Table of band gap and volume per atom for crystals that contain oxygen

Each of the 9 crystals that contain oxygen in the table was calculated with PBEsol in the unnamed plane-wave code, and the columns give the resulting band gap and volume per atom.

| crystal | structure | band gap (eV) | volume per atom (Å³) |
|---|---|---|---|
| BaSrZrSnO6 | F-43m | 4.31 | 14.0 |
| NaLaZr2O6 | Fm-3m | 2.59 | 13.8 |
| Na4GeO4 | P-1 | 2.89 | 13.6 |
| SrMnWO6 | P312 | 1.64 | 13.1 |
| NbVO4 | I-4m2 | 0.00 | 11.9 |
| Zn2Cd3O5 | I4/mmm | 0.00 | 11.8 |
| La2MnZnO6 | R-3 | 1.77 | 11.6 |
| NbIrRu2O8 | Imm2 | 0.00 | 10.8 |
| LiAl10CuO16 | P2/m | 0.54 | 9.1 |

Crystals with a larger volume per atom mostly have a larger band gap as well, though not without exception. The tendency does not hold for NbVO4 and La2MnZnO6. With 11.9 Å³ against 11.6 Å³, NbVO4 leads in volume per atom, while its band gap of 0.00 eV is smaller than the 1.77 eV of La2MnZnO6.